**Table of elastic constant C44, Young's modulus, Debye temperature and Poisson's ratio for crystals that contain iron**

The table below lists the elastic constant C44, Young's modulus, Debye temperature and Poisson's ratio of 17 crystals that contain iron. All values were calculated with EAM in LAMMPS 22 Jul 2025.

| crystal | C44 (GPa) | Young's modulus (GPa) | elastic Debye temperature (K) | Poisson's ratio |
|---|---|---|---|---|
| FeNi7 (Fm-3m) | 122.3 | 203.27 | 445 | 0.30 |
| FeCo2Ni (P4mm) | 106.3 | 155.71 | 388 | 0.34 |
| FeNi5Pt2 (P4/mmm) | 100.6 | 173.51 | 325 | 0.36 |
| FeCo2Ni4Pd (P-4m2) | 100.2 | 164.48 | 382 | 0.33 |
| FeCo2Cu (P4/mmm) | 93.7 | 139.39 | 365 | 0.34 |
| Fe4CoPt5 (P4/mmm) | 89.8 | 163.18 | 274 | 0.37 |
| Fe3Co2Pt (P-3m1) | 69.0 | 215.80 | 390 | 0.34 |
| Fe2Co3Pt (P-3m1) | 68.8 | 215.57 | 388 | 0.34 |
| FeCu (P4/mmm) | 68.4 | 93.25 | 297 | 0.37 |
| Fe3Au (Cu3Au type) | 68.1 | 110.95 | 267 | 0.36 |
| FeNiPt2 (P3m1) | 54.5 | 147.97 | 261 | 0.38 |
| Zr2FeCu3 (R-3m) | 53.2 | 171.85 | 385 | 0.31 |
| Zr2FePd3 (R-3m) | 50.8 | 163.45 | 334 | 0.36 |
| Fe2CoNi2 (R3m) | 47.7 | 145.86 | 377 | 0.34 |
| Fe4Ni3 (R-3m) | 41.9 | 124.77 | 350 | 0.35 |
| Fe8Ni3Pt (P-3m1) | 37.8 | 107.79 | 298 | 0.37 |
| FeNi2Au (R-3m) | 37.3 | 96.95 | 246 | 0.38 |

The Young's modulus ranges from 93.25 GPa for FeCu to 215.80 GPa for Fe3Co2Pt. Crystals with a higher Debye temperature mostly have a higher Young's modulus as well, though this is a tendency and not a strict rule. The trend does not hold for FeCo2Ni and FeNi5Pt2. The Debye temperature is 388 K for FeCo2Ni and 325 K for FeNi5Pt2, while the Young's modulus is 155.71 GPa and 173.51 GPa respectively, so the Young's modulus of FeCo2Ni is lower. Although the Debye temperature of FeCo2Ni4Pd (382 K) is close to that of Fe2Co3Pt (388 K), their Young's moduli differ clearly, at 164.48 GPa and 215.57 GPa.